### Table of transverse speed of sound, bulk modulus and volume per atom for crystals of two elements

The table below lists the calculated transverse speed of sound, bulk modulus and volume per atom of 16 crystals of two elements, obtained with CHGNet 0.3.0 in the chgnet package.

```
crystal,transverse speed of sound (km/s),bulk modulus (GPa),volume per atom (Å³)
PbSe (rock salt),0.7,34.37,30.05
PbTe (rock salt),0.8,34.60,35.52
GeTe (rock salt),0.9,44.95,27.16
GaSb (zinc blende),1.0,36.08,30.01
Cd3Pd (Cu3Au type),1.1,84.33,19.28
MgZr3 (Cu3Au type),1.2,76.38,22.56
CdPd (WC type),1.2,106.10,17.92
La2O3 (P-3m1),1.6,114.15,16.69
TiW2 (Fmmm),1.8,264.43,16.22
NbW2 (Fmmm),1.8,285.56,16.79
Mg2Cu (antifluorite),2.0,40.63,20.23
TaC (rock salt),2.0,268.53,11.27
FeSi (P2_13),2.2,98.08,10.94
CoSi2 (fluorite),2.3,162.55,12.86
CrN (I4/mmm),2.6,158.21,9.00
SiO2 (P3_221),4.0,44.32,13.82
```

Reading down the column, NbW2 has the highest bulk modulus, 285.56 GPa, and PbSe the lowest, 34.37 GPa. As a rule, though not without exceptions, a larger volume per atom goes with a lower bulk modulus in this table. Compare NbW2 with FeSi. With 16.79 Å³ against 10.94 Å³, NbW2 has the larger volume per atom, and still its bulk modulus is higher: 285.56 GPa against 98.08 GPa. Another exception appears with CdPd and SiO2: CdPd has the larger volume per atom (17.92 Å³ against 13.82 Å³), yet its bulk modulus is higher than that of SiO2 (106.10 GPa against 44.32 GPa). For La2O3 the volume per atom is 16.69 Å³, for NbW2 it is 16.79 Å³, nearly equal. Their bulk modulus, however, is 114.15 GPa and 285.56 GPa respectively.